For this sheet I ran PBE calculations in VASP on 9 crystals that contain yttrium. The table gives the resulting band gap and density.

| crystal | structure | band gap (eV) | density (g/cm³) |
|---|---|---|---|
| LuYN2 | P4/mmm | 0.224 | 8.6 |
| GdYBi2 | R-3m | 0.000 | 8.5 |
| YMgInAu | F-43m | 0.000 | 7.9 |
| YIn4N5 | Immm | 0.000 | 7.7 |
| YIn3N4 | C2/m | 0.281 | 7.5 |
| YNi2P2C | I4/mmm | 0.000 | 5.7 |
| CsYTi2O6 | P4/mmm | 1.483 | 5.5 |
| YAl3N4 | R-3m | 0.481 | 4.7 |
| Y2GeS4 | I-4m2 | 1.222 | 3.8 |

Crystals with a higher density mostly have a smaller band gap. I note an exception in LuYN2 and YIn4N5: LuYN2 has the higher density (8.6 g/cm³, against 7.7 g/cm³ for YIn4N5), while its band gap of 0.224 eV is larger than the 0.000 eV of YIn4N5. Measured band gaps are usually larger than those calculated with PBE.